**Calculated values of mean nearest-neighbour distance, density and density of states near the Fermi level for crystals of space group P6_3/mmc**

The following table gives calculated values of the mean nearest-neighbour distance, density and density of states near the Fermi level for 15 crystals of space group P6_3/mmc. All calculations were carried out with r2SCAN in the unnamed code.

| crystal | mean nearest-neighbour distance (Å) | density (g/cm³) | DOS within 0.2 eV of the Fermi level (states/eV per atom) |
|---|---|---|---|
| Ac3Si | 3.4055 | 8.543 | 0.90 |
| ZnPb3 | 3.3246 | 10.287 | 0.44 |
| ThCd3 | 3.1123 | 9.514 | 0.48 |
| Au3Sn | 2.8616 | 15.227 | 0.26 |
| SrPdAs | 2.7601 | 6.272 | 0.65 |
| Sc2BiP | 2.7582 | 6.052 | 0.43 |
| Al3Ag | 2.6410 | 4.368 | 0.41 |
| Cu3Ge | 2.5692 | 8.830 | 0.27 |
| Ni3Ge | 2.4842 | 9.360 | 0.65 |
| Hf2SnC | 2.4748 | 11.689 | 0.35 |
| Zr2RuC | 2.4313 | 7.859 | 0.66 |
| Al3Co | 2.4156 | 4.222 | 0.17 |
| ZrHfN2 | 2.2525 | 10.403 | 0.07 |
| MoN | 2.1559 | 9.142 | 0.35 |
| MnAgO2 | 2.0375 | 6.525 | 0.41 |

The density ranged from 4.222 g/cm³ for Al3Co to 15.227 g/cm³ for Au3Sn. No clear relation between the density and the density of states near the Fermi level appeared in this table. Although ZnPb3 and ZrHfN2 hardly differed in density (10.287 g/cm³ against 10.403 g/cm³), they differed clearly in density of states near the Fermi level, which was 0.44 states/eV per atom for ZnPb3 and 0.07 states/eV per atom for ZrHfN2.